Sheets that contain vanadium, with computed density of states near the Fermi level and net spin moment per atom

The following values of density of states near the Fermi level and net spin moment per atom were computed for 6 sheets that contain vanadium. All calculations were performed with LDA in FLEUR MaX-R8.1. Before the values were computed, the structures were relaxed with PBE+D3(BJ).

```
crystal                   form  DOS within 0.2 eV of the Fermi level (states/eV per atom)  net moment per atom (μB)
HfVS4                 2 layers                                                      0.598                      0.12
VInSe4            single layer                                                      0.653                      0.00
VTeSe             single layer                                                      0.720                      0.25
VSe2                  4 layers                                                      0.770                      0.00
VTe2              single layer                                                      0.864                      0.09
VS2      turned 180°, S over V                                                      0.945                      0.04
```

No clear relation between the density of states near the Fermi level and the net spin moment per atom can be seen in this table.